The distance to the site's neighbours, change in volume per atom and maximum gap near the Fermi level of titanium-doped crystals

The following table gathers the distance to the site's neighbours, change in volume per atom and maximum gap near the Fermi level of 8 titanium-doped crystals. All values come from calculations with PBEsol, carried out in the unnamed code.

| crystal | crystal structure | defect | mean distance to neighbours (Å) | change in volume (%) | max. gap near the Fermi level (eV) |
|---|---|---|---|---|---|
| Y2O3 | P-3m1 | Ti-doped, cell of 45 atoms | 2.36 | -0.740 | 3.643 |
| LiTaO3 | R3c | Ti-doped, cell of 40 atoms | 1.97 | -0.452 | 3.548 |
| TaNbO5 | P1 | Ti-doped, cell of 42 atoms | 1.91 | -0.523 | 2.692 |
| SrZrTeO6 | P312 | Ti-doped, cell of 54 atoms | 1.98 | -1.049 | 2.647 |
| AlInO3 | P6_3/mmc | Ti-doped, cell of 40 atoms | 1.93 | 1.801 | 2.235 |
| Zr2HfSnS2O6 | Fmm2 | Ti-doped, cell of 24 atoms | 1.88 | -1.018 | 1.911 |
| GaAlSb2 | R3m | Ti-doped, cell of 28 atoms | 2.69 | 0.598 | 0.412 |
| NbN | I4_1md | Ti-doped, cell of 36 atoms | 2.20 | -0.698 | 0.265 |

The maximum gap near the Fermi level does not appear to follow the change in volume per atom in any clear way across this table. In the table, Ti-doped Y2O3 has the largest maximum gap near the Fermi level and Ti-doped NbN the smallest, with values of 3.643 eV and 0.265 eV respectively.